Crystals that contain caesium: band gaps

Calculations with PBEsol, run in PySCF 2.15.1, supplied the band gaps of the 10 crystals that contain caesium collected in the table below. The mean atomic mass listed in the table is not a result of the calculations. It follows directly from the chemical formula. Calculations of this kind cannot tell whether all of these crystals can actually be made, and some of them exist only on paper.

```
crystal           structure  band gap (eV)  mean atomic mass (u)
Cs2SnCl6              Fm-3m           2.57                 66.36
CsNaMgSe2             P-4m2           1.20                 67.63
CsK2La3S6              C2/m           2.34                 68.35
Cs2WCl6               Fm-3m           0.00                 73.60
Cs2KLa3S6              C2/m           2.31                 76.17
CsRbMgSe2             P-4m2           1.10                 80.12
CsSnBr3    cubic perovskite           0.39                 98.27
CsSnIBrCl            P4/mmm           0.00                 98.77
Cs2TeI6               Fm-3m           1.03                128.31
CsBa                   C2/m           0.00                135.12
```

Although Cs2SnCl6 and CsNaMgSe2 share almost the same mean atomic mass, namely 66.36 u and 67.63 u, they differ markedly in band gap, with 2.57 eV and 1.20 eV. Broadly speaking, a higher mean atomic mass goes hand in hand with a smaller band gap in this table. Cs2TeI6 and Cs2WCl6 go against the tendency: Cs2TeI6 has the higher mean atomic mass of the two (128.31 u against 73.60 u), while its band gap is larger (1.03 eV against 0.00 eV).